# Crystals of three elements: electronic permittivity, mean nearest-neighbour distance and band gap

For 8 crystals of three elements, the electronic permittivity, mean nearest-neighbour distance and band gap were calculated in VASP 6.6.1 at the PBE+D3(BJ) level and are listed in the table. PBE+D3(BJ) tends to give band gaps below the measured values.

| crystal | structure | electronic relative permittivity | mean nearest-neighbour distance (Å) | band gap (eV) |
|---|---|---|---|---|
| AlHO2 | Pnma | 3.087 | 1.37 | 5.87 |
| Mg2BrCl3 | Cm | 3.005 | 2.53 | 4.94 |
| Mg2BrCl3 | P3m1 | 3.029 | 2.53 | 4.61 |
| AlPS4 | P222 | 4.229 | 2.10 | 2.51 |
| ZrSnCl8 | P2 | 3.433 | 2.40 | 2.42 |
| Al2SeS | P6_3mc | 6.358 | 2.38 | 1.23 |
| W2Se3S | Pmn2_1 | 12.746 | 2.47 | 0.84 |
| SiSeS | P3m1 | 8.657 | 2.37 | 0.59 |

- Across the table the band gap ranges from 0.59 eV for SiSeS to 5.87 eV for AlHO2.
- Sorting by electronic permittivity roughly reverses the order by band gap: a higher electronic permittivity mostly goes with a smaller band gap.
- The tendency does not hold for AlHO2 and Mg2BrCl3 (Cm). With an electronic permittivity of 3.087 against 3.005, AlHO2 still has a band gap of 5.87 eV, which is larger than the 4.94 eV of Mg2BrCl3 (Cm).
- Among the 3 crystals that contain selenium, the band gap averages 0.89 eV. The other crystals average 4.07 eV.